Calculated band gap and electron affinity of sheets that contain chlorine

For 6 sheets that contain chlorine, I computed the band gap and electron affinity with Quantum ESPRESSO at the WC level, and the results are collected in the following table. The crystal structures were relaxed beforehand with a different method, PBEsol.

| crystal | band gap (eV) | electron affinity (eV) |
|---|---|---|
| CdGeCl6 | 2.7 | 5.004 |
| CrCl3 | 1.8 | 4.704 |
| BiCl3 | 3.4 | 4.337 |
| ScCl3 | 4.0 | 4.171 |
| GaCl3 | 3.9 | 3.934 |
| YCl3 | 5.1 | 3.285 |

Where one crystal has a larger band gap than another, its electron affinity is in most cases smaller. Compared with CrCl3, CdGeCl6 has a larger band gap, 2.7 eV against 1.8 eV. Its electron affinity, however, is larger: 5.004 eV for CdGeCl6 and 4.704 eV for CrCl3.